## A survey of crystals that contain oxygen by calculated net spin moment per atom, effective electron mass and mean nearest-neighbour distance

The table below collects the calculated net spin moment per atom, effective electron mass and mean nearest-neighbour distance of 10 crystals that contain oxygen, obtained with HSE06 in the unnamed plane-wave code. Only the mean atomic mass was not calculated, since it follows directly from the formula.

<table>
<tr><th>crystal</th><th>net moment per atom (μB)</th><th>mean atomic mass (u)</th><th>electron mass (mₑ)</th><th>mean nearest-neighbour distance (Å)</th></tr>
<tr><td>GdGa3O6 (R3)</td><td>0.70</td><td>46</td><td>0.30</td><td>1.968</td></tr>
<tr><td>GdGaO3 (C2/m)</td><td>1.40</td><td>55</td><td>0.38</td><td>2.015</td></tr>
<tr><td>Mg2VO3 (C2/m)</td><td>0.00</td><td>25</td><td>0.38</td><td>2.090</td></tr>
<tr><td>Gd3GaO6 (R3)</td><td>2.10</td><td>64</td><td>0.42</td><td>2.102</td></tr>
<tr><td>SrMnSO6 (P312)</td><td>0.33</td><td>30</td><td>1.23</td><td>1.775</td></tr>
<tr><td>Gd3YSc4O12 (Pm)</td><td>1.05</td><td>47</td><td>1.59</td><td>2.121</td></tr>
<tr><td>GdYSc2O6 (Pmn2_1)</td><td>0.70</td><td>43</td><td>1.76</td><td>2.118</td></tr>
<tr><td>GdY3Sc4O12 (Pm)</td><td>0.35</td><td>40</td><td>1.91</td><td>2.116</td></tr>
<tr><td>MgMnW2O8 (P2)</td><td>0.42</td><td>48</td><td>1.93</td><td>1.872</td></tr>
<tr><td>SrMnWO6 (P312)</td><td>0.33</td><td>47</td><td>2.45</td><td>1.964</td></tr>
</table>

Between Mg2VO3 and Gd3GaO6 lies the full spread in net spin moment per atom, from 0.00 μB to 2.10 μB. Crystals with a larger net spin moment per atom mostly have a higher mean atomic mass as well.

One exception is GdYSc2O6: its net spin moment per atom is larger than that of SrMnWO6 (0.70 μB against 0.33 μB), yet its mean atomic mass, 43 u, is lower than that of SrMnWO6, 47 u. On average, the net spin moment per atom is 1.40 μB for the 3 crystals that contain gallium, against 0.45 μB for the rest.